Listed below are 15 crystals that contain oxygen. For each, the Young's modulus, transverse speed of sound, volume per atom and bulk modulus were obtained by calculation with PET-OMat-S+D3(BJ) in UPET.

| crystal | structure | Young's modulus (GPa) | transverse speed of sound (km/s) | volume per atom (Å³) | bulk modulus (GPa) |
|---|---|---|---|---|---|
| Al6MoO12 | R-3 | 290.9 | 5.1 | 9.118 | 224.3 |
| AlHO2 | Pa-3 | 356.4 | 6.3 | 6.814 | 214.9 |
| Ti2TaVO8 | Cm | 162.6 | 3.5 | 12.624 | 175.6 |
| Mg3ZnO4 | P4/mmm | 270.1 | 5.0 | 9.507 | 167.8 |
| InHO2 | Pa-3 | 169.8 | 3.2 | 9.629 | 156.9 |
| NaLaMgMoO6 | F-43m | 119.2 | 2.9 | 11.944 | 145.0 |
| Ca2Ti2MnO8 | C2/m | 139.5 | 3.7 | 12.114 | 129.1 |
| BaHfFe2O6 | R3 | 157.8 | 3.0 | 12.603 | 128.2 |
| MgZnO2 | P3m1 | 118.6 | 3.2 | 12.009 | 125.5 |
| Zn3CdO4 | Pmm2 | 90.8 | 2.4 | 13.109 | 123.7 |
| TaV3O10 | P1 | 170.6 | 3.6 | 10.880 | 116.5 |
| Y2VInO7 | Cm | 74.0 | 2.5 | 15.656 | 98.7 |
| BeMoO4 | F-43m | 75.1 | 3.4 | 19.772 | 80.0 |
| BaO | rock salt | 99.8 | 2.6 | 21.598 | 79.4 |
| LaClO | P4/nmm | 91.5 | 2.5 | 19.232 | 76.3 |

Crystals with a higher transverse speed of sound tend to have a higher Young's modulus as well. An exception is BeMoO4 compared with NaLaMgMoO6. Although BeMoO4 has the higher transverse speed of sound, 3.4 km/s against 2.9 km/s, its Young's modulus of 75.1 GPa is lower than the 119.2 GPa of NaLaMgMoO6. The highest transverse speed of sound in the table belongs to AlHO2, with 6.3 km/s, and the lowest to Zn3CdO4, with 2.4 km/s.